We calculated the effective electron mass and minimum direct gap of 8 crystals of space group I4/mmm. The method was PBEsol, and the program was VASP. All calculations start from structures that PBE had already relaxed. The mean atomic mass is not a calculated result. It follows directly from the chemical formula.

| crystal | mean atomic mass (u) | electron mass (mₑ) | minimum direct gap (eV) |
|---|---|---|---|
| Cd3Br4F2 | 77.2 | 0.256 | 1.6 |
| Mg4ZnO5 | 24.3 | 0.330 | 3.3 |
| Li4AgBr5 | 53.5 | 0.377 | 3.2 |
| Zr2Pb3O7 | 76.3 | 0.408 | 2.0 |
| Ca4ZnO5 | 30.6 | 0.454 | 2.6 |
| Ca3Zr2O7 | 34.6 | 0.534 | 3.4 |
| Ca3Br4F2 | 53.1 | 0.555 | 4.1 |
| Cs2NaAuCl6 | 69.8 | 1.729 | 1.0 |

The effective electron mass of Cs2NaAuCl6 is the largest in this set, at 1.729 mₑ. At the other end, Cd3Br4F2 has an effective electron mass of 0.256 mₑ. No clear trend links the mean atomic mass to the effective electron mass here.